We ran WC calculations in FLEUR on 10 crystals that contain lead, and the table shows the resulting band gaps. Structure relaxation was done separately with PBEsol before the calculations shown here. The mean atomic mass in the table was not calculated but simply worked out from each formula.

| crystal | structure | band gap (eV) | mean atomic mass (u) |
|---|---|---|---|
| AgAuPb8 | C222 | 0.00 | 196.2 |
| SnPbTe2 | Pmm2 | 0.00 | 145.3 |
| CsPbBr3 | I4/mcm | 1.64 | 116.0 |
| MnCdFePb | P4mm | 0.00 | 107.6 |
| Ag2PbAsP | P4mm | 0.00 | 105.8 |
| Ca2GaPb | Amm2 | 0.00 | 89.3 |
| GePbC2 | P-4m2 | 0.40 | 76.0 |
| ZrSnPb2O6 | P4/mmm | 2.33 | 72.0 |
| Zr2SnPbO6 | P4/mmm | 1.97 | 60.4 |
| PbSbAsO6 | P312 | 1.92 | 55.5 |

If we separate out the 3 crystals that contain oxygen, their mean band gap is 2.07 eV, against 0.29 eV for the remainder of the table. The band gap and the mean atomic mass broadly move in opposite directions here, with a larger band gap typically paired with a lower mean atomic mass. One exception to this is CsPbBr3, which has a larger band gap than Ca2GaPb (1.64 eV against 0.00 eV), yet its mean atomic mass of 116.0 u is higher than the 89.3 u of Ca2GaPb.

As is common for WC, the calculated band gaps are usually below the measured ones.